Using r2SCAN in the unnamed code, we calculated the Fermi velocity, density of states near the Fermi level and formation energy of 7 crystals that contain molybdenum, and the results are listed below.

```
crystal,structure,mean Fermi velocity (×10⁵ m/s),DOS within 0.2 eV of the Fermi level (states/eV per atom),formation energy (eV/atom)
Ti2PtMo,Heusler,3.5,0.3,-0.7090
NbW2Mo,Pmmm,7.9,0.4,-0.0774
NbMo3,Immm,7.4,0.5,-0.0904
VMoN2,Imm2,4.0,0.5,-0.9149
CuPtMo2,Pmm2,4.1,0.5,-0.0654
AgMo3,P2/m,4.0,0.7,0.4046
AgMo,Pmma,4.0,0.8,0.5431
```

A higher density of states near the Fermi level mostly comes with a higher formation energy in this table, though not in every case. Exceptions exist. For VMoN2, the density of states near the Fermi level is 0.5 states/eV per atom and the formation energy -0.9149 eV/atom, for NbW2Mo they are 0.4 states/eV per atom and -0.0774 eV/atom, so the density of states near the Fermi level of VMoN2 is higher while its formation energy is lower. At the top end of the formation energy range sits AgMo with 0.5431 eV/atom, and at the bottom end sits VMoN2 with -0.9149 eV/atom.